### Summary of shear modulus and mean nearest-neighbour distance for crystals that contain iridium

Listed are 6 crystals that contain iridium with their shear modulus and mean nearest-neighbour distance, as calculated by GFN1-xTB in tblite 0.8.0.

| crystal | shear modulus (GPa) | mean nearest-neighbour distance (Å) |
|---|---|---|
| TiIr7 (Fm-3m) | 133.43 | 2.765 |
| Ir7Sb (Fm-3m) | 131.01 | 2.715 |
| Ir7W (Fm-3m) | 127.74 | 2.784 |
| IrRu3O8 (P2/m) | 70.33 | 1.899 |
| IrRu3O8 (Cmmm) | 67.57 | 1.908 |
| IrRu3O8 (C2/m) | 66.25 | 1.905 |

Of the crystals listed, Ir7W has the largest mean nearest-neighbour distance, at 2.784 Å, and IrRu3O8 (P2/m) the smallest, at 1.899 Å. A general tendency is seen: as the shear modulus becomes higher, the mean nearest-neighbour distance mostly becomes larger too. One departure from this is found for TiIr7 compared with Ir7W. The shear modulus is higher for TiIr7 (133.43 GPa against 127.74 GPa), but the mean nearest-neighbour distance is smaller (2.765 Å against 2.784 Å).